**Data set: crystals of three elements and their volume per atom and formation energy**

The volume per atom and formation energy of 11 crystals of three elements are given below. These values come from calculations with PET-OMat-S in UPET. One column is not a calculated result. The mean atomic mass follows from the formula of each crystal.

\begin{tabular}{lrrrr}
\hline
crystal & structure & mean atomic mass (u) & volume per atom (Å³) & formation energy (eV/atom) \\
\hline
Nb3VN4 & Imm2 & 48.2 & 10.5 & -1.120 \\
AlWN2 & P-3m1 & 59.7 & 9.4 & -0.675 \\
CdHg5Se6 & C2 & 132.4 & 28.6 & -0.230 \\
CoNi3Ag4 & R3m & 83.3 & 14.3 & 0.279 \\
AlBSb2 & P3m1 & 70.3 & 24.1 & 0.318 \\
Ni3RuSi8 & C2/m & 41.8 & 13.8 & -0.365 \\
Ni4SiGe3 & P2\_1/m & 60.1 & 13.3 & -0.333 \\
TmInFe2 & Heusler & 98.9 & 17.2 & 0.139 \\
Al3Fe4Ni & Cmmm & 45.4 & 11.6 & -0.203 \\
TiWGe2 & Pmm2 & 94.2 & 15.9 & -0.118 \\
ZrNb5N6 & P-3m1 & 53.3 & 11.2 & -1.059 \\
\hline
\end{tabular}

A tendency appears when we sort by the volume per atom. As the volume per atom becomes larger, the formation energy mostly becomes higher. An exception to the trend: CdHg5Se6 has a larger volume per atom than CoNi3Ag4 (28.6 Å³ against 14.3 Å³), but a lower formation energy (-0.230 eV/atom against 0.279 eV/atom).